Table of bulk modulus, elastic constant C44 and formation energy for crystals that contain gallium

This table gives the bulk modulus, elastic constant C44 and formation energy of 9 crystals that contain gallium. The values come from PET-OMAD-S calculations run in UPET.

```
crystal            bulk modulus (GPa)  C44 (GPa)  formation energy (eV/atom)
GaIr2As (P-6m2)                 193.1       97.2                     -0.1687
Ga3InB2P6 (P-4m2)                97.8       61.2                     -0.1673
GaInAs2 (P-4m2)                  57.9       37.7                     -0.2364
Ga3SbAs2 (P3m1)                  56.5       30.6                     -0.2235
Sc3GaN4 (Pm-3m)                 194.9      159.8                     -1.5587
BaGaGeH (P3m1)                   45.5       36.3                     -0.5456
Ga3SbAs2 (I-4m2)                 57.2       44.3                     -0.2294
ScAl4GaN6 (P3m1)                181.8       71.2                     -1.3469
Ga4In3Sb7 (R3m)                  43.8       19.8                     -0.0847
```

The largest value of the elastic constant C44 is 159.8 GPa, for Sc3GaN4. The smallest is 19.8 GPa, for Ga4In3Sb7. The bulk modulus and the elastic constant C44 tend to rise together. Where the bulk modulus is higher, the elastic constant C44 is mostly higher too. Against the trend, the elastic constant C44 of GaInAs2 is lower than that of Ga3SbAs2 (I-4m2), at 37.7 GPa against 44.3 GPa. This holds although the bulk modulus of GaInAs2 is higher, at 57.9 GPa against 57.2 GPa. A mean elastic constant C44 of 31.6 GPa holds for the 3 crystals that contain antimony. The remaining crystals give a mean of 77.2 GPa.